**Table of volume per atom and density for crystals of two elements**

For 17 crystals of two elements, the volume per atom and density were calculated with PBE+D3(BJ), using VASP 6.6.1, and are collected in the table. The mean atomic mass is derived from the chemical formula rather than from the calculations.

```
crystal   structure  mean atomic mass (u)  volume per atom (Å³)  density (g/cm³)
HgTe         P4/nmm                 164.1                 28.70              9.5
PbS         WC type                 119.6                 26.26              7.6
HgS       rock salt                 116.3                 20.80              9.3
PbO            Pbcm                 111.6                 19.41              9.5
In3As        P4/mmm                 104.8                 24.37              7.1
In3As    Cu3Au type                 104.8                 24.41              7.1
Sn4Se3          P-1                 101.7                 27.72              6.1
SnSe2      P6_3/mmc                  92.2                 24.34              6.3
Ca3Lu    Cu3Au type                  73.8                 36.80              3.3
BeTe           Pmmn                  68.3                 26.75              4.2
SnO            Pmmn                  67.4                 17.34              6.5
SrSi           Cmcm                  57.9                 26.70              3.6
MoS2          P-3m1                  53.4                 16.91              5.2
CoSi          P2_13                  43.5                 10.50              6.9
TiAl      CsCl type                  37.4                 15.46              4.0
ScSi2        P6/mmm                  33.7                 16.23              3.4
BN             Fmm2                  12.4                  9.02              2.3
```

In general, the density is higher where the mean atomic mass is higher. One exception is given by Ca3Lu and CoSi, with values of mean atomic mass of 73.8 u and 43.5 u and values of density of 3.3 g/cm³ and 6.9 g/cm³. Here the crystal with the higher mean atomic mass, Ca3Lu, has the lower density. Ca3Lu is less dense than CoSi although its atoms are heavier. This is explained by the room they take up: the volume per atom is 36.80 Å³ for Ca3Lu against 10.50 Å³ for CoSi. Since density is mean atomic mass divided by volume per atom, the larger volume outweighs the heavier atoms.